Worked example with crystals of space group Pm: band gaps

In this example, GPAW and PBE were used to calculate the band gaps for 15 crystals of space group Pm, and the results are collected in the table below. Before these calculations, the crystal structures had been relaxed with rev-vdW-DF2. Strictly speaking, the mean atomic mass is not a result of these calculations but a value that follows from the formula.

| crystal | mean atomic mass (u) | band gap (eV) |
|---|---|---|
| WSiAs2O8 | 41 | 2.1 |
| WSiSb2O8 | 49 | 2.0 |
| WSiBi2O8 | 63 | 1.6 |
| WSiP2O8 | 33 | 1.0 |
| Ge3SnO4 | 50 | 0.9 |
| GeSnSeS | 76 | 0.8 |
| W2Mo2Te7Se | 128 | 0.7 |
| Mo4Te6SeS | 105 | 0.4 |
| Pb8TeSe5S2 | 140 | 0.3 |
| PtSnSe3S | 97 | 0.2 |
| Zr2Pb2Se5S | 102 | 0.0 |
| Ti4Te6SeS | 89 | 0.0 |
| Pt2Se3S | 110 | 0.0 |
| Re4Te5Se3 | 135 | 0.0 |
| Cd8TeSe5S2 | 93 | 0.0 |

No steady trend appears in WSiP2O8 1.0 eV, WSiAs2O8 2.1 eV, WSiSb2O8 2.0 eV, WSiBi2O8 1.6 eV. Going down the group for the one element that changes, the band gap goes up at some steps and down at others. One trend stands out: when the mean atomic mass is higher, the band gap is in most cases smaller. Looking closely, W2Mo2Te7Se and Ti4Te6SeS do not fit the pattern. The mean atomic mass is 128 u for W2Mo2Te7Se and 89 u for Ti4Te6SeS, while the band gap is 0.7 eV for W2Mo2Te7Se and 0.0 eV for Ti4Te6SeS, so the band gap of W2Mo2Te7Se is larger.